The table lists band gap and formation energy for 10 crystals that contain sulfur, calculated with r2SCAN in VASP 6.6.1. Mean atomic masses follow from the chemical formulas and are not results of the calculations.

| crystal | mean atomic mass (u) | band gap (eV) | formation energy (eV/atom) |
|---|---|---|---|
| Ge3Pb3Te5S (Pmmm) | 125.80 | 0.0 | −0.1551 |
| NbMoS4 (Cmmm) | 52.85 | 0.0 | −0.8111 |
| WS3 (P6/mmm) | 70.00 | 0.0 | −0.0945 |
| TaSbS5 (I4mm) | 66.14 | 0.0 | −0.2270 |
| CoNiSeS (P3m1) | 57.16 | 0.0 | −0.2630 |
| Zr3HfS8 (R-3m) | 59.05 | 0.2 | −1.5064 |
| MgCdS2 (P4/mmm) | 50.21 | 0.7 | −1.1672 |
| BaS2 (Immm) | 67.15 | 1.3 | −1.6517 |
| ScAuS2 (R-3m) | 76.51 | 1.4 | −1.4050 |
| NaYS2 (R-3m) | 44.00 | 2.7 | −2.1671 |

In most cases, the band gap decreases as the formation energy increases. One exception is MgCdS2 compared with Zr3HfS8: its formation energy is higher (−1.1672 eV/atom against −1.5064 eV/atom), but its band gap is larger (0.7 eV against 0.2 eV).